The table lists the density, minimum direct gap and lattice parameter a of 7 crystals with the fluorite structure, calculated with BLYP in SIESTA 5.4.2.

\begin{tabular}{lrrr}
\hline
crystal & density (g/cm³) & minimum direct gap (eV) & a (Å) \\
\hline
HfO2 & 10.30 & 3.727 & 5.1399 \\
PbF2 & 7.21 & 4.517 & 6.0895 \\
CdF2 & 5.84 & 3.395 & 5.5508 \\
ZnF2 & 5.06 & 4.212 & 5.1402 \\
SrF2 & 4.02 & 6.750 & 5.9191 \\
MgF2 & 3.22 & 6.667 & 5.0453 \\
CaF2 & 3.01 & 7.254 & 5.5674 \\
\hline
\end{tabular}

CaF2 has the largest minimum direct gap in the table (7.254 eV), and CdF2 has the smallest minimum direct gap (3.395 eV). In general, the minimum direct gap decreases as the density increases, though not in every case.

Compare HfO2 and CdF2. With 10.30 g/cm³, the density of HfO2 is higher than the 5.84 g/cm³ of CdF2, yet its minimum direct gap, 3.727 eV, is larger than 3.395 eV. Down the group, the minimum direct gap does not change in one direction: MgF2 6.667 eV, CaF2 7.254 eV, SrF2 6.750 eV. As BLYP usually gives volumes a little above measured values, the densities are expected to be slightly too low.